For 13 crystals that contain germanium, mean nearest-neighbour distance, shear modulus and elastic constant C12 were calculated with r2SCAN using VASP and are tabulated below. Mean atomic masses follow from the formulas, not from the calculations.

```
crystal,structure,mean nearest-neighbour distance (Å),shear modulus (GPa),mean atomic mass (u),C12 (GPa)
KGeSb,P6_3mc,2.971,19,77.8,16.94
CaMgGe,half-Heusler,2.927,31,45.7,15.66
ZrPtGe,half-Heusler,2.672,66,119.6,124.64
SiGe,P6_3mc,2.394,63,50.4,45.41
SrAlGeH,P3m1,2.116,44,47.1,36.50
CaGeO3,cubic perovskite,2.024,137,32.1,127.00
GeO2,Pa-3,1.921,174,34.9,166.86
MgGeN2,R3m,1.874,73,31.2,94.15
MgGeN2,P3m1,1.874,79,31.2,104.07
LaNbGe2O8,I-4m2,1.842,63,42.1,60.74
Zr2SiGeO8,I-4m2,1.760,98,34.3,76.84
ZrSiGeSnO8,I-4m2,1.760,94,36.6,66.24
GeO2,P3_221,1.746,26,34.9,25.93
```

Where the elastic constant C12 is higher, the shear modulus is mostly higher as well. The trend does not hold for ZrPtGe and Zr2SiGeO8. ZrPtGe has the higher elastic constant C12, 124.64 GPa against 76.84 GPa, but its shear modulus is lower, 66 GPa against 98 GPa. GeO2 (Pa-3) has the highest shear modulus (174 GPa), KGeSb the lowest shear modulus (19 GPa).